Computed change in volume per atom and distance to the site's neighbours for titanium-doped crystals that contain selenium

Calculations with PBE+D3(BJ) in the unnamed plane-wave code supply the change in volume per atom and distance to the site's neighbours of 6 titanium-doped crystals that contain selenium, which the following table sets side by side.

| crystal | crystal structure | defect | change in volume (%) | mean distance to neighbours (Å) |
|---|---|---|---|---|
| LuNbSe4 | P-6m2 | Ti-doped, −1% biaxial strain in the (0001) plane, cell of 24 atoms | -0.2 | 2.596 |
| Al3Tl3TeSe5 | Cm | Ti-doped, cell of 36 atoms | -0.7 | 2.600 |
| ZrHf2Te3Se3 | P3m1 | Ti-doped, cell of 36 atoms | -1.2 | 2.697 |
| HfSe2 | CdI2 type | Ti-doped, cell of 27 atoms | -1.5 | 2.586 |
| Bi3SbTe3Se3 | Cm | Ti-doped, cell of 30 atoms | -1.8 | 2.747 |
| Bi3SbTe5Se | P1 | Ti-doped, cell of 30 atoms | -2.3 | 2.814 |

Ti-doped Bi3SbTe5Se has the largest distance to the site's neighbours in the table, 2.814 Å, while Ti-doped HfSe2 has the smallest, 2.586 Å. Sort the crystals by change in volume per atom, and their distances to the site's neighbours mostly run the other way. The trend does not hold for Ti-doped Al3Tl3TeSe5 and Ti-doped HfSe2. The change in volume per atom of Ti-doped Al3Tl3TeSe5 (-0.7 %) exceeds that of Ti-doped HfSe2 (-1.5 %), while the distance to the site's neighbours of Ti-doped Al3Tl3TeSe5 (2.600 Å) is larger than the 2.586 Å of Ti-doped HfSe2.